# Formation energy, bulk modulus, transverse speed of sound and estimated Vickers hardness of crystals that contain aluminium: calculated values

I calculated the formation energy, bulk modulus, transverse speed of sound and estimated Vickers hardness of 13 crystals that contain aluminium with PET-MAD-S 1.6, using UPET, and the values are collected below.

```
crystal	structure	formation energy (eV/atom)	bulk modulus (GPa)	transverse speed of sound (km/s)	estimated Vickers hardness (GPa)
Al2In4Sb4PN	P-4m2	-0.097	57.51	2.2	3.88
Al2GaInSb4	Amm2	-0.233	47.23	2.2	3.64
AlIn5As6	P-4m2	-0.410	57.74	2.2	4.01
AlGaInBSb4	Cm	0.055	54.24	2.4	4.69
AlGa3Sb2As2	Amm2	-0.334	56.68	2.6	5.21
Al7Sb5As2	R3m	-0.330	54.62	2.7	4.58
AlInAsP	Pmm2	-0.514	67.15	2.8	5.20
Al3Ga2As5	R3m	-0.547	66.81	3.0	6.03
Al2InPN2	P3m1	-0.586	123.60	3.8	9.18
Al2Ga3InN6	Pm	-0.863	188.22	4.4	15.86
AlGaBP3	Imm2	-0.370	101.24	4.6	10.35
Al3B2AsP4	R3m	-0.284	93.75	4.7	9.53
Al3PN2	P3m1	-1.029	145.37	5.1	11.42
```

As a tendency, the crystals whose formation energy is higher have a lower bulk modulus. AlGaBP3 and Al3Ga2As5 go against this. AlGaBP3 has the higher formation energy of the two (-0.370 eV/atom against -0.547 eV/atom), but its bulk modulus of 101.24 GPa is higher than the 66.81 GPa of Al3Ga2As5. AlGaInBSb4 has the highest formation energy in the table (0.055 eV/atom), and Al3PN2 has the lowest formation energy (-1.029 eV/atom).